The table below covers 13 crystals that contain aluminium. The elastic constant C44 and elastic constant C33 in it were calculated with rev-vdW-DF2, using CP2K.

| crystal | C44 (GPa) | C33 (GPa) |
|---|---|---|
| AlGaSbAs (R3m) | 28.3 | 111.96 |
| BaAl2Te4 (I422) | 19.3 | 64.60 |
| Al2TeSe (R3m) | 8.8 | 35.52 |
| AlAs (wurtzite) | 31.7 | 144.08 |
| Al2SeS (P-6m2) | 9.7 | 37.09 |
| AlInTe2 (P-6m2) | 7.6 | 30.59 |
| YAl2InN4 (P-42m) | 61.2 | 211.98 |
| TiAlC2 (P4/mmm) | 86.5 | 367.93 |
| AlP (wurtzite) | 38.0 | 174.73 |
| Sc2AlN3 (P-3m1) | 141.4 | 476.00 |
| Al3AsP2 (I-4m2) | 57.9 | 117.64 |
| Al2TeC (R3m) | 22.9 | 106.55 |
| MgAl (R-3m) | 26.7 | 94.31 |

For elastic constant C33, the two ends are Sc2AlN3 at 476.00 GPa and AlInTe2 at 30.59 GPa. Now compare elastic constant C33 with elastic constant C44: crystals with a higher elastic constant C33 mostly have a higher elastic constant C44 too. Not every crystal fits, though. AlAs has an elastic constant C33 of 144.08 GPa against 117.64 GPa for Al3AsP2, but its elastic constant C44, at 31.7 GPa, is lower than the 57.9 GPa of Al3AsP2. Averaged over the 4 crystals that contain tellurium, the elastic constant C33 is 59.31 GPa, while the others come to 192.86 GPa.